The band gaps in this table come from WC calculations in Quantum ESPRESSO and cover 12 crystals that contain aluminium. I used structures that had already been relaxed with r2SCAN. I took the mean atomic mass straight from the formula, not from the calculations.

```
crystal     structure  mean atomic mass (u)  band gap (eV)
CsAlC2O6          R-3                    28           4.65
KAlMo2O8        P-3m1                    32           3.94
BaZrAl2O6       I-42m                    38           2.99
LaAl2BiO6      P4/nbm                    50           2.93
Al3GaAs3P         R3m                    51           1.16
Y2Sc3Al3N8         Cm                    32           0.86
GaAlAs2          P3m1                    62           0.66
YSc2Al2N5         R3m                    30           0.26
ZrTiAl6        P4/nmm                    38           0.00
Al6O             R-3m                    25           0.00
Mn2AlCo         F-43m                    49           0.00
AlIn4Sb5          R3m                   110           0.00
```

Mean atomic mass does not follow band gap in any obvious way in these data. Averaged over the 5 crystals that contain oxygen, the band gap is 2.90 eV, against 0.42 eV for the rest.